### Maximum shift of a host atom and density of states near the Fermi level for a set of point defects in crystals that contain platinum

For this exercise we took 9 point defects in crystals that contain platinum and calculated their maximum shift of a host atom and density of states near the Fermi level with PBEsol, using the unnamed code. The results are in the table.

```
crystal      crystal structure                                                                       defect  max. shift of a host atom (Å)  DOS within 0.4 eV of the Fermi level (states/eV per atom)
CoPt3Si2Ge2                 Pm                                          Pt-on-Co antisite, cell of 32 atoms                           0.15                                                       0.27
PdPtW                     Imm2  Pd-on-W antisite, −1.2% biaxial strain in the (001) plane, cell of 27 atoms                           0.05                                                       0.62
Pd2PtIrSi4                  Pm                   Pd vacancy (next to 2 Pd, 2 Pt and 6 Si), cell of 31 atoms                           0.19                                                       0.23
Al3NiPt                     Cm  N interstitial, −0.5% biaxial strain in the (11-20) plane, cell of 31 atoms                           0.30                                                       0.25
PdPt2                   I4/mmm                                                 Pd vacancy, cell of 26 atoms                           0.06                                                       1.48
PtSi                      Pnma                                             O interstitial, cell of 33 atoms                           0.76                                                       0.21
LaPt2Si2                I4/mmm                                            La interstitial, cell of 26 atoms                           1.56                                                       0.36
La2AuPt3Si4               Amm2                   La vacancy (next to 2 Au, 8 Pt and 8 Si), cell of 29 atoms                           0.10                                                       0.42
PdPt7Si7Ge                  Pm                                   Pt vacancy (site 5 of 7), cell of 31 atoms                           0.41                                                       0.25
```

The maximum shift of a host atom was largest for the La interstitial in LaPt2Si2 at 1.56 Å and smallest for the Pd-on-W antisite in PdPtW at 0.05 Å. When we sorted the crystals by maximum shift of a host atom, the density of states near the Fermi level mostly went the other way: where the maximum shift of a host atom was larger, the density of states near the Fermi level was usually lower. Not all crystals followed this. Compared with the Pd vacancy in Pd2PtIrSi4, the La interstitial in LaPt2Si2 had a larger maximum shift of a host atom, 1.56 Å against 0.19 Å, and still a higher density of states near the Fermi level, 0.36 states/eV per atom against 0.23 states/eV per atom.